The table below holds 8 crystals of space group Pm that contain chlorine. Its columns give the formation energy and band gap. The values come from calculations with PBE in VASP. Mean atomic mass needs no calculation of the crystal. The formula fixes it.

| crystal | formation energy (eV/atom) | band gap (eV) | mean atomic mass (u) |
|---|---|---|---|
| Na2AsH2Cl | -0.577 | 0.2 | 26.4 |
| Li8H6BrClO6 | -1.622 | 4.6 | 12.4 |
| GeSnPb2Cl8 | -1.037 | 2.9 | 74.1 |
| Ce2Br3Cl3 | -2.108 | 0.0 | 78.3 |
| Li2PH2Cl | -0.635 | 0.0 | 13.7 |
| Li2H2NCl | -0.673 | 2.9 | 10.9 |
| Na2PH2Cl | -0.603 | 0.0 | 19.1 |
| Li2SbH2Cl | -0.544 | 0.4 | 28.9 |

The formation energy does not follow the band gap in any clear way. Neither rises nor falls with the other. Of all crystals in the table, Li2SbH2Cl has the highest formation energy, at -0.544 eV/atom. The lowest formation energy belongs to Ce2Br3Cl3, at -2.108 eV/atom.